The table lists the volume per atom, formation energy and density of 15 crystals of four elements, calculated with PBE in VASP 6.6.1.

| crystal | structure | volume per atom (Å³) | formation energy (eV/atom) | density (g/cm³) |
|---|---|---|---|---|
| Ti3Mo3CN5 | P3m1 | 9.94 | -0.88 | 7.15 |
| Ba2TlReO6 | Fm-3m | 17.70 | -1.93 | 7.14 |
| ZrPd2PtGe2 | P2/m | 16.79 | -0.51 | 10.62 |
| BaAlCuH6 | F-43m | 11.97 | -0.11 | 3.60 |
| Sr2NbSbO6 | P4/mmm | 14.63 | -2.38 | 5.51 |
| Ba3InCdSb4 | Cm | 36.51 | -0.75 | 5.69 |
| Cr6RhRuN2 | P4/mmm | 11.04 | -0.21 | 8.18 |
| Sc2AlBN4 | R3m | 9.26 | -0.82 | 4.12 |
| Al8PtRh2Ru | C2/m | 17.23 | -0.64 | 5.77 |
| Al2Ga2InN5 | Cm | 12.04 | -0.69 | 5.22 |
| GaGeBiS4 | I-4m2 | 22.44 | -0.20 | 5.07 |
| Zr2HfTiSe8 | C222 | 26.21 | -1.12 | 5.49 |
| VGaSb4Se10 | Cm | 29.59 | -0.25 | 4.90 |
| SrCaAl7Ge | P4mm | 21.71 | -0.23 | 2.98 |
| ScPb2AsO6 | Imm2 | 12.67 | -1.77 | 8.26 |

- The volume per atom is largest for Ba3InCdSb4, at 36.51 Å³, and smallest for Sc2AlBN4, at 9.26 Å³.
- The density does not vary in any consistent way with the volume per atom among these crystals.
- The density of a crystal equals its mean atomic mass divided by its volume per atom. With the mass in u and the volume in Å³, multiplication by 1.6605 gives the density in g/cm³.
- For the 3 crystals that contain antimony, the volume per atom averages 26.91 Å³. The remaining crystals average 15.75 Å³.